The outward shift of the neighbours and maximum shift of a host atom of 7 point defects in crystals that contain strontium in this table come from LDA calculations in VASP 6.6.1.

| crystal | crystal structure | defect | mean outward shift of neighbours (Å) | max. shift of a host atom (Å) |
|---|---|---|---|---|
| Sr4SiIBr3 | P-43m | Br vacancy, cell of 35 atoms | 0.56 | 1.2 |
| Sr2CaF6 | P-3m1 | Sr vacancy, cell of 35 atoms | 0.15 | 0.2 |
| Ba2Sr2RuMoO8 | Amm2 | Ba vacancy (site 1 of 2), cell of 27 atoms | 0.04 | 0.2 |
| SrPt2 | cubic Laves | Pt vacancy, cell of 23 atoms | 0.03 | 0.1 |
| SrPd5 | P6/mmm | Pd vacancy (8-fold site), cell of 35 atoms | −0.05 | 0.1 |
| SrMg4Ti | P-6m2 | Sr vacancy, cell of 35 atoms | −0.05 | 0.3 |
| SrSe2 | I4/mcm | Se vacancy, cell of 23 atoms | −1.16 | 1.2 |

The outward shift of the neighbours is largest for the Br vacancy in Sr4SiIBr3, at 0.56 Å, and smallest for the Se vacancy in SrSe2, at −1.16 Å. Sorting by the maximum shift of a host atom leaves the outward shift of the neighbours without a clear pattern.